## The mean nearest-neighbour distance, formation energy, density and band gap of crystals that contain lithium

Calculations with PBE in VASP 6.6.1 provide the mean nearest-neighbour distance, formation energy, density and band gap of the 13 crystals that contain lithium gathered in the table below.

| crystal | mean nearest-neighbour distance (Å) | formation energy (eV/atom) | density (g/cm³) | band gap (eV) |
|---|---|---|---|---|
| LiInSe (P4/mmm) | 2.6889 | -0.515 | 4.29 | 0.0 |
| Li2Zn2GaSb (Pm) | 2.6488 | -0.266 | 4.99 | 0.0 |
| Li2InPb (I4/mmm) | 3.0007 | -0.274 | 6.54 | 0.0 |
| Li2Al2TeSe3 (C2) | 2.4849 | -0.995 | 3.54 | 2.6 |
| Sr2LiInSb2 (Pmn2_1) | 3.0733 | -0.736 | 4.82 | 0.0 |
| LiAgGe2B2 (P-3m1) | 2.3146 | 0.283 | 5.29 | 0.0 |
| LiInAsCl (P-6m2) | 2.6174 | -0.403 | 3.36 | 0.0 |
| NaLiSc2F8 (P2/m) | 2.1239 | -3.503 | 3.10 | 6.0 |
| SrLiLaHf3O9 (P3m1) | 2.1075 | -3.277 | 7.17 | 3.5 |
| Li2TiMoO6 (Pmm2) | 1.8213 | -2.315 | 3.34 | 1.2 |
| Li2Mg3As2Se (P4/mmm) | 2.6821 | -0.710 | 3.46 | 0.0 |
| LiCuSi (P-62m) | 2.4715 | -0.109 | 3.88 | 0.0 |
| Li4Te6CO (P-62m) | 2.3884 | -0.252 | 4.81 | 0.0 |

A tendency can be seen between the two properties, in that a larger band gap usually comes with a lower formation energy. Compare Li2Al2TeSe3 and Li2TiMoO6. Although the band gap of Li2Al2TeSe3 is larger (2.6 eV against 1.2 eV), its formation energy (-0.995 eV/atom) is higher than the -2.315 eV/atom of Li2TiMoO6.

The formation energies range from -3.503 eV/atom for NaLiSc2F8 up to 0.283 eV/atom for LiAgGe2B2. A mean formation energy of -1.948 eV/atom is found for the 3 crystals that contain oxygen, and of -0.723 eV/atom for the rest.